The formation energy and volume per atom given here for 18 crystals that contain scandium were obtained by calculation, using SevenNet-0 as implemented in SevenNet. The mean atomic mass in the table is not a result of the calculations. It follows directly from the chemical formula.

| crystal | structure | formation energy (eV/atom) | volume per atom (Å³) | mean atomic mass (u) |
|---|---|---|---|---|
| YSc2N3 | P-3m1 | −1.8467 | 12.634 | 36.8 |
| Y3ScIn4O12 | R3 | −2.5583 | 13.771 | 48.1 |
| ScPdSb | half-Heusler | −1.0534 | 21.539 | 91.0 |
| LaScO3 | cubic perovskite | −3.3790 | 13.555 | 46.4 |
| ScN | rock salt | −1.9547 | 11.485 | 29.5 |
| Sc3BiSe2O4 | Amm2 | −2.4332 | 16.063 | 56.6 |
| Sc2Zr2O7 | Fd-3m | −3.2191 | 12.479 | 34.9 |
| ScAlO3 | R32 | −3.2530 | 10.304 | 24.0 |
| ScNbO4 | Cmc2_1 | −2.9327 | 13.276 | 33.6 |
| Mg3ScAl3In2O12 | Cm | −2.6587 | 11.404 | 29.5 |
| CuScO2 | R3m | −2.0210 | 13.305 | 35.1 |
| Sc3Al2N5 | I4/mmm | −1.5571 | 10.397 | 25.9 |
| LaSc2AlO6 | P4/mmm | −2.5637 | 13.540 | 35.2 |
| Y2Sc2AlInN6 | C2 | −1.3185 | 12.450 | 41.1 |
| Sc4HgPb | P-6m2 | −0.3761 | 23.482 | 97.9 |
| K2LaScNb4O12 | I4/mmm | −2.5739 | 13.321 | 41.3 |
| YSc3Ga3In2N9 | P31m | −0.7783 | 11.699 | 43.8 |
| Y3ScO6 | P3m1 | −3.4821 | 13.251 | 40.8 |

Crystals with a larger volume per atom mostly have a higher mean atomic mass as well, though not in every case. Not every pair follows the trend. CuScO2, whose volume per atom is larger than that of YSc3Ga3In2N9 (13.305 Å³ versus 11.699 Å³), has a mean atomic mass of 35.1 u, which is lower than the 43.8 u found for YSc3Ga3In2N9. The volume per atom ranges from 10.304 Å³ for ScAlO3 to 23.482 Å³ for Sc4HgPb.